The table below lists the mean nearest-neighbour distance and work function of 8 films with (110) faces, as calculated with r2SCAN in VASP.

```json
[
  {"crystal": "RuGe(110)", "crystal structure": "CsCl type", "film": "8.5 Å", "mean nearest-neighbour distance (Å)": 2.5579, "work function (eV)": 4.74},
  {"crystal": "CoNi3Si4(110)", "crystal structure": "Pmc2_1", "film": "8.5 Å", "mean nearest-neighbour distance (Å)": 2.2297, "work function (eV)": 4.71},
  {"crystal": "TiNbAl2Ru(110)", "crystal structure": "I4mm", "film": "4.3 Å", "mean nearest-neighbour distance (Å)": 2.5659, "work function (eV)": 4.21},
  {"crystal": "SnSe(110)", "crystal structure": "rock salt", "film": "10.5 Å", "mean nearest-neighbour distance (Å)": 2.8758, "work function (eV)": 4.11},
  {"crystal": "TaW(110)", "crystal structure": "Cmme", "film": "5.2 Å", "mean nearest-neighbour distance (Å)": 2.5846, "work function (eV)": 4.10},
  {"crystal": "MgGaIn2(110)", "crystal structure": "I-4m2", "film": "4.4 Å", "mean nearest-neighbour distance (Å)": 2.9985, "work function (eV)": 4.05},
  {"crystal": "Li(110)", "crystal structure": "–", "film": "10 Å, Li at the surface", "mean nearest-neighbour distance (Å)": 2.9282, "work function (eV)": 3.33},
  {"crystal": "ThS(110)", "crystal structure": "rock salt", "film": "6.0 Å", "mean nearest-neighbour distance (Å)": 2.8006, "work function (eV)": 3.04}
]
```

The mean nearest-neighbour distance ranges from 2.2297 Å for CoNi3Si4(110) to 2.9985 Å for MgGaIn2(110). As a rule, those crystals whose mean nearest-neighbour distance is larger have a work function that is smaller. Not every crystal fits. MgGaIn2(110) has a larger mean nearest-neighbour distance than ThS(110) (2.9985 Å against 2.8006 Å), but a larger work function (4.05 eV against 3.04 eV).